## The volume per atom, shear modulus, elastic constant C44 and elastic constant C11 of crystals with the Heusler structure

This section records the volume per atom, shear modulus, elastic constant C44 and elastic constant C11 calculated for 13 crystals with the Heusler structure. All values came from MACE-MPA-0 calculations carried out in MACE 0.3.16.

```
crystal  volume per atom (Å³)  shear modulus (GPa)  C44 (GPa)  C11 (GPa)
PrMgCd2                 25.02                 23.2      28.27      69.31
Al2CuIr                 13.43                 40.8      94.26     202.32
TaAlRu2                 14.76                145.2     147.74     483.57
AlFe2Mo                 12.58                 88.7     121.62     286.03
MnGaNi2                 12.31                 44.6     120.74     167.39
CrGaCo2                 11.73                 64.9     131.14     200.94
MnInNi2                 14.03                 39.8      88.79     142.31
LuMgZn2                 19.38                 37.5      48.84      95.58
Li2MgPb                 20.19                 12.5      31.88      25.43
LiAg2Sn                 18.39                 14.5      38.44      61.46
Al2CoRu                 12.61                124.3     133.77     350.96
Li2LaIn                 22.16                 36.7      36.45     101.11
Ca2LiTl                 28.89                 17.7      24.73      37.81
```

No crystal in the table exceeded Ca2LiTl in volume per atom (28.89 Å³), and none fell below CrGaCo2 (11.73 Å³). The volume per atom and the elastic constant C44 generally moved in opposite directions: a larger volume per atom mostly went with a lower elastic constant C44. Compared with MnGaNi2, TaAlRu2 had a larger volume per atom, 14.76 Å³ against 12.31 Å³, and yet a higher elastic constant C44, 147.74 GPa against 120.74 GPa, contrary to the tendency. Averaged over the 4 crystals that contain lithium, the volume per atom was 22.41 Å³, and over the remaining ones 15.09 Å³.